Here you will find 8 crystals of space group P4mm that contain oxygen, each with its electronic permittivity, density, minimum optical phonon frequency and elastic constant C12. None of these values are measured. They come from PBE calculations run in VASP.

```
crystal    electronic relative permittivity  density (g/cm³)  min. optical phonon at Γ (cm⁻¹)  C12 (GPa)
Ca2ZrTiO6                               4.4              3.8                              106       58.5
PbTiO3                                  6.1              7.2                               95       80.8
Mg2ZnCdO4                               4.6              5.5                               86       76.2
NaTi2BiO6                               5.2              5.3                               82       34.5
Ti2SnPbO6                               6.2              6.1                               74       34.0
KNbSO2                                  4.7              3.4                               58       71.5
Li2TaNbO6                               4.5              5.0                               56       46.5
Sr2HfTiO6                               4.9              6.2                              −86      101.6
```

As a rule, the density is higher where the electronic permittivity is higher. This is a tendency, not a strict law. KNbSO2 and Li2TaNbO6 go against this tendency. KNbSO2 has the higher electronic permittivity of the two (4.7 against 4.5), yet its density (3.4 g/cm³) is lower than that of Li2TaNbO6 (5.0 g/cm³). The mean electronic permittivity is 5.4 among the 5 crystals that contain titanium and 4.6 among the others. Of the crystals listed, Ti2SnPbO6 has the highest electronic permittivity (6.2) and Ca2ZrTiO6 the lowest (4.4).

The phonon frequencies below follow the usual convention: a negative number denotes an imaginary frequency. Any structure with one is not stable in the form shown. These results do not establish that every crystal in the set can be made, and some of them exist only on paper.